# Crystals of space group Fd-3m that contain sulfur: calculated lattice parameter a and band gap

The table lists the lattice parameter a and band gap of 7 crystals of space group Fd-3m that contain sulfur, calculated with r2SCAN in the unnamed plane-wave code. The mean atomic mass is not a result of the calculations but follows from the formula.

| crystal | a (Å) | band gap (eV) | mean atomic mass (u) |
|---|---|---|---|
| PbS2 | 10.8239 | 0.555 | 90.4 |
| ZrS2 | 10.4644 | 0.789 | 51.8 |
| SnS2 | 10.4362 | 1.541 | 60.9 |
| HfS2 | 10.3578 | 0.945 | 80.9 |
| Ni3S4 | 9.3919 | 0.000 | 43.5 |
| Co3S4 | 9.2577 | 0.000 | 43.6 |
| CsS2O6 | 9.2551 | 0.000 | 32.6 |

Of the crystals listed, PbS2 has the largest lattice parameter a, at 10.8239 Å, and CsS2O6 the smallest, at 9.2551 Å. A higher mean atomic mass mostly goes with a larger lattice parameter a. An exception is seen for HfS2 and ZrS2: HfS2 has the higher mean atomic mass of the two (80.9 u against 51.8 u), yet its lattice parameter a is smaller (10.3578 Å against 10.4644 Å).